Each row of the table is one of 15 crystals of three elements. The columns give the minimum direct gap, effective electron mass and formation energy. These are results of LDA calculations in SIESTA.

| crystal | minimum direct gap (eV) | electron mass (mₑ) | formation energy (eV/atom) |
|---|---|---|---|
| AlAuTe2 (I-42d) | 0.37 | 0.045 | -0.1279 |
| CsNa2As (Heusler) | 0.65 | 0.075 | -0.4220 |
| GaIn5P6 (P3m1) | 0.45 | 0.085 | -0.2073 |
| Zn5Te4Se (Imm2) | 1.11 | 0.085 | -0.2996 |
| Cd5Se2S3 (R3m) | 0.69 | 0.086 | -0.6247 |
| Sc2Cd3O6 (R3m) | 0.99 | 0.269 | -2.5265 |
| Ca2In2O5 (Pmm2) | 1.34 | 0.278 | -2.4537 |
| TaFeSb (half-Heusler) | 1.47 | 0.316 | -0.3256 |
| MgSiAs2 (Pna2_1) | 1.70 | 0.376 | -0.3000 |
| Li6ZnCl8 (Fm-3m) | 4.59 | 0.431 | -2.0055 |
| YAlO3 (R32) | 4.23 | 0.508 | -3.6574 |
| CrSbO3 (R3c) | 1.16 | 0.517 | -1.9131 |
| AlGaS3 (Cm) | 1.23 | 0.522 | -1.0118 |
| ZnSn3O4 (R3m) | 1.43 | 0.683 | -1.3705 |
| Zr3TiO8 (Amm2) | 2.82 | 1.120 | -3.8691 |

Li6ZnCl8 has the largest minimum direct gap, with 4.59 eV. AlAuTe2 has the smallest, with 0.37 eV. The minimum direct gap and the effective electron mass tend to rise together. There may be exceptions. Compare TaFeSb with CrSbO3. TaFeSb has a minimum direct gap of 1.47 eV, CrSbO3 one of 1.16 eV. Still, TaFeSb has a smaller effective electron mass, with 0.316 mₑ against 0.517 mₑ.